The table lists the distance to the site's neighbours and change in volume per atom of 10 point defects in crystals that contain nitrogen, calculated with PBEsol in VASP 6.6.1.

```
crystal    crystal structure                      defect  mean distance to neighbours (Å)  change in volume (%)
YSc3Al3N7                R3m                    14.3% Si                           2.8531                   8.9
Ta2Nb2P3N                 C2                    16.7% Si                           2.4665                   1.0
Hf4N3                 I4/mmm                     16.7% P                           2.4354                   7.9
ZrHf4N5               I4/mmm                       10% O                           2.2720                  -0.1
Nb2CN                   Imm2                     12.5% B                           2.2604                   0.7
Sc6GaN7                 Immm                    8.33% Zr                           2.2211                   0.4
HfTiN2                  C2/m                     12.5% W                           2.1894                  -1.0
TiN                rock salt  Mo-doped, cell of 32 atoms                           2.1436                   0.3
Ta2NbN3                  P-6  Hf-doped, cell of 36 atoms                           2.0780                   0.3
Ga5InN6                   R3                      10% Zn                           2.0030                   0.2
```

In most cases, the larger the distance to the site's neighbours, the larger the change in volume per atom. ZrHf4N5 with 10% O runs against this trend: its distance to the site's neighbours is larger than that of Mo-doped TiN (2.2720 Å against 2.1436 Å), yet its change in volume per atom is smaller (-0.1 % against 0.3 %).